For 10 crystals that contain molybdenum, the Young's modulus, transverse speed of sound and longitudinal speed of sound given below were obtained from MACE-MPA-0 calculations performed in MACE.

| crystal | structure | Young's modulus (GPa) | transverse speed of sound (km/s) | longitudinal speed of sound (km/s) |
|---|---|---|---|---|
| MoSnSe4 | Imma | 33.0 | 1.506 | 2.759 |
| Cd2MoC2 | Imm2 | 56.7 | 1.832 | 4.114 |
| FeCu2Mo | Pmmm | 112.6 | 2.120 | 5.163 |
| Cu2Mo | P6/mmm | 206.5 | 2.852 | 5.754 |
| Hf2Mo2CN3 | P3m1 | 292.8 | 3.176 | 6.107 |
| NbW2Mo3 | Amm2 | 322.4 | 3.073 | 6.143 |
| CrNi6Mo | P2_1/m | 252.3 | 3.286 | 6.189 |
| Al2FeCo4Mo | R-3m | 169.3 | 2.846 | 6.406 |
| MoSiAs | P4/nmm | 215.5 | 3.400 | 6.457 |
| NbMo2Si5Ge | Cm | 357.9 | 4.759 | 7.895 |

The Young's modulus ranges from 33.0 GPa for MoSnSe4 to 357.9 GPa for NbMo2Si5Ge. Across the table, transverse speed of sound and Young's modulus tend to increase together: crystals with a higher transverse speed of sound mostly have a higher Young's modulus. Comparing MoSiAs with NbW2Mo3 gives a counterexample. The transverse speed of sound of MoSiAs (3.400 km/s) exceeds that of NbW2Mo3 (3.073 km/s), while the Young's modulus of MoSiAs (215.5 GPa) is lower than that of NbW2Mo3 (322.4 GPa).